Calculated density of states near the Fermi level and degree of spin polarisation near the Fermi level for crystals that contain vanadium

For 7 crystals that contain vanadium, density of states near the Fermi level and degree of spin polarisation near the Fermi level as calculated with revPBE using SIESTA. Prior structure relaxation: PBEsol. The mean atomic mass is not calculated but taken from the formula.

```
crystal            DOS within 0.2 eV of the Fermi level (states/eV per atom)  mean atomic mass (u)  degree of spin polarisation (%)
SrVBi2 (I4/mmm)                                                        0.448                 139.1                            68.67
TaV2CrC4 (C2/m)                                                        0.415                  47.9                            12.81
Ta2VN3 (Immm)                                                          0.503                  75.8                            24.96
Nb2VN3 (Immm)                                                          0.554                  46.5                            28.60
Hf2VMn4W (R-3m)                                                        0.554                 101.4                            35.33
VPd3 (I4/mmm)                                                          0.796                  92.6                            39.16
VNi2Pd3SiGe2 (Pm)                                                      0.624                  73.4                            15.21
```

- Of all entries, SrVBi2 has the highest degree of spin polarisation near the Fermi level and TaV2CrC4 the lowest degree of spin polarisation near the Fermi level, with 68.67 % and 12.81 %.
- Crystals with a higher degree of spin polarisation near the Fermi level mostly have a higher mean atomic mass.
- Nb2VN3 and VNi2Pd3SiGe2 go against this. Nb2VN3 has the higher degree of spin polarisation near the Fermi level (28.60 % against 15.21 %) but a lower mean atomic mass (46.5 u against 73.4 u).